# Formation energy, density and mean nearest-neighbour distance of crystals that contain carbon

The following table gathers 8 crystals that contain carbon. For each of them, the formation energy, density and mean nearest-neighbour distance were obtained by calculation with PBEsol in VASP.

| crystal | structure | formation energy (eV/atom) | density (g/cm³) | mean nearest-neighbour distance (Å) |
|---|---|---|---|---|
| Na2Zn2CS | P4mm | −0.048 | 3.72 | 2.3951 |
| Si5Ge3C2 | I-4m2 | 0.244 | 3.94 | 2.1621 |
| TiW2CN2 | Cm | −0.893 | 12.71 | 2.1470 |
| TaNb3C4 | P-6m2 | −0.442 | 8.15 | 2.1317 |
| Si2GeSnC | Cm | 0.361 | 4.74 | 2.0874 |
| VAlC2 | P3m1 | 0.154 | 4.05 | 1.9734 |
| YTiC4 | Pmmm | 0.032 | 5.50 | 1.8426 |
| SiC3 | P3m1 | 0.434 | 3.30 | 1.6407 |

Crystals with a higher density tend to have a lower formation energy, though the rule is not without exceptions. The tendency does not hold for Si2GeSnC and Na2Zn2CS. Here the crystal with the higher density, Si2GeSnC (4.74 g/cm³ against 3.72 g/cm³), has the higher formation energy: 0.361 eV/atom against −0.048 eV/atom. If we separate the 3 crystals that contain silicon from the rest, the mean formation energy is 0.346 eV/atom in the first group and −0.239 eV/atom in the second.

It should be kept in mind that such calculations say nothing about whether each of these crystals can actually be made. Some of them exist only on paper.